## Computed lattice parameter c, longitudinal speed of sound and minimum optical phonon frequency across crystals of space group Amm2

In the following table, 7 crystals of space group Amm2 are compared by their lattice parameter c, longitudinal speed of sound and minimum optical phonon frequency, each value calculated with PET-OMat-S+D3(BJ) in UPET 0.3.1.

| crystal | c (Å) | longitudinal speed of sound (km/s) | min. optical phonon at Γ (cm⁻¹) |
|---|---|---|---|
| AlGaIn2Sb3As | 12.4700 | 3.929 | 29.7 |
| AlIn3Sb2P2 | 12.2489 | 4.225 | 34.3 |
| Si3Ge4Pb | 11.5466 | 4.468 | 17.6 |
| Al4AsP3 | 11.0053 | 7.230 | 77.3 |
| InBAsN | 10.5378 | 4.510 | 123.6 |
| Al4P3N | 10.3220 | 7.969 | 79.9 |
| GaBAsN | 9.9776 | 5.384 | 155.5 |

Among these crystals, the highest longitudinal speed of sound belongs to Al4P3N (7.969 km/s) and the lowest longitudinal speed of sound to AlGaIn2Sb3As (3.929 km/s). A tendency can be seen for the longitudinal speed of sound to be lower in crystals whose lattice parameter c is larger.

Against this trend, Al4AsP3 has a larger lattice parameter c than InBAsN (11.0053 Å and 10.5378 Å), but a longitudinal speed of sound that is higher, 7.230 km/s as opposed to 4.510 km/s. Averaged over the 3 crystals that contain indium, the longitudinal speed of sound is 4.221 km/s. For the remaining crystals the mean is 6.263 km/s. Whether all of these crystals can actually be made is not shown by calculations of this kind, and some of them exist only on paper.